**Crystals that contain lanthanum: c-axis Drude plasma energy, volume per atom and basal-plane product of resistivity and mean free path**

The table lists the c-axis Drude plasma energy, volume per atom and basal-plane product of resistivity and mean free path of 7 crystals that contain lanthanum, calculated with r2SCAN in the unnamed plane-wave code.

| crystal | structure | c-axis Drude plasma energy (eV) | volume per atom (Å³) | basal-plane product of resistivity and mean free path (×10⁻¹⁶ Ω m²) |
|---|---|---|---|---|
| La3Sb2S | P-3m1 | 2.25 | 31.878 | 27.44 |
| LaGaRu | P4/nmm | 1.89 | 22.956 | 37.45 |
| LaCu2 | P6/mmm | 4.39 | 20.619 | 9.97 |
| LaRhGe3 | I4mm | 4.13 | 19.851 | 20.86 |
| LaRu2P2 | I4/mmm | 5.17 | 17.775 | 18.64 |
| LaIr2Si2 | I4/mmm | 5.40 | 17.654 | 27.16 |
| LaNi2P2 | I4/mmm | 4.35 | 15.444 | 17.23 |

A larger volume per atom is, for most entries, accompanied by a lower c-axis Drude plasma energy. LaRu2P2 and LaNi2P2 run counter to this tendency. With 17.775 Å³, LaRu2P2 has a larger volume per atom than LaNi2P2 with 15.444 Å³, but a higher c-axis Drude plasma energy: 5.17 eV compared with 4.35 eV. Among these crystals, La3Sb2S has the largest volume per atom (31.878 Å³) and LaNi2P2 the smallest volume per atom (15.444 Å³).